Band gaps computed for a set of crystals that contain oxygen

For 13 crystals that contain oxygen, the band gaps were calculated with r2SCAN+rVV10 using VASP, and the results are given below. Before these calculations, the structures had been relaxed with r2SCAN. Mean atomic masses were taken from the formulas and did not come from the calculations.

| crystal | mean atomic mass (u) | band gap (eV) |
|---|---|---|
| Sr2CuWO6 (I4/m) | 52 | 0.000 |
| ZrNbPb2O6 (P4mm) | 69 | 0.000 |
| BaSrPb2O6 (P4/mmm) | 74 | 0.000 |
| Sr2CrO4 (I4/mmm) | 42 | 0.000 |
| IrO2 (rutile) | 75 | 0.000 |
| KScSn2O6 (Amm2) | 42 | 2.056 |
| Ba4Ti5PbO15 (P4/mmm) | 49 | 2.201 |
| BaSr2Ti4PbO12 (P4/mmm) | 45 | 2.229 |
| SrTiO3 (I4/mcm) | 37 | 2.266 |
| Sr2TiO4 (I4/mmm) | 41 | 2.407 |
| AlGaIn2O6 (P-6m2) | 42 | 2.472 |
| Mg4Ta2O9 (P-3c1) | 40 | 4.774 |
| Mg2SiO4 (Pnma) | 20 | 5.604 |

As a tendency, the mean atomic mass was lower for crystals with a larger band gap. Ba4Ti5PbO15 and Sr2CrO4 did not follow this tendency. Ba4Ti5PbO15 had the larger band gap of the two (2.201 eV against 0.000 eV), but its mean atomic mass of 49 u was higher than the 42 u of Sr2CrO4.